Electron affinity, minimum direct gap and surface energy of films that contain chlorine

The electron affinity, minimum direct gap and surface energy in this table come from PBE calculations in the unnamed plane-wave code and cover 13 films that contain chlorine.

| crystal | crystal structure | film | electron affinity (eV) | minimum direct gap (eV) | surface energy (J/m²) |
|---|---|---|---|---|---|
| Li3AgBrCl3(100) | I4mm | 10.3 Å | 3.200 | 3.338 | 0.1 |
| Tl2SnCl6(111) | Fm-3m | 5.9 Å | 4.607 | 2.777 | 0.0 |
| Cs2BrCl(10-10) | R-3m | 5.9 Å | 1.447 | 3.912 | 0.1 |
| Li2ClF(11-20) | P3m1 | 14.2 Å | 1.909 | 5.450 | -0.1 |
| SrPbCl4(11-20) | R-3m | 7.5 Å | 2.780 | 3.516 | 0.2 |
| Na4MgTe2Cl2(100) | I4/mmm | 5.9 Å | 2.705 | 2.185 | 0.1 |
| NaCuCl2(11-20) | P3m1 | 4.1 Å | 2.444 | 2.011 | 0.1 |
| CsKPtBr3Cl3(11-20) | R3m | 3.7 Å | 4.470 | 2.027 | 0.1 |
| Na3ScCl6(010) | P2_1/c | 14.4 Å | 3.711 | 3.400 | 0.2 |
| PbSbClO2(100) | Cmcm | 5.7 Å | 4.253 | 1.980 | 0.4 |
| RbCl(001) | rock salt | 13.4 Å | 1.307 | 4.696 | 0.1 |
| LaClO(100) | P4/nmm | 10.3 Å | 1.631 | 4.171 | 0.6 |
| RbKCl2(110) | P4/mmm | 13.1 Å | 1.304 | 4.752 | 0.1 |

Minimum direct gap ranges from 1.980 eV for PbSbClO2(100) up to 5.450 eV for Li2ClF(11-20). Where the minimum direct gap is larger, the electron affinity is usually smaller. Na3ScCl6(010) does not fit the trend. Compared with NaCuCl2(11-20), its minimum direct gap is larger (3.400 eV against 2.011 eV), while its electron affinity is larger (3.711 eV against 2.444 eV). NaCuCl2(11-20) and CsKPtBr3Cl3(11-20) are close in minimum direct gap, at 2.011 eV and 2.027 eV, yet their electron affinities are 2.444 eV and 4.470 eV.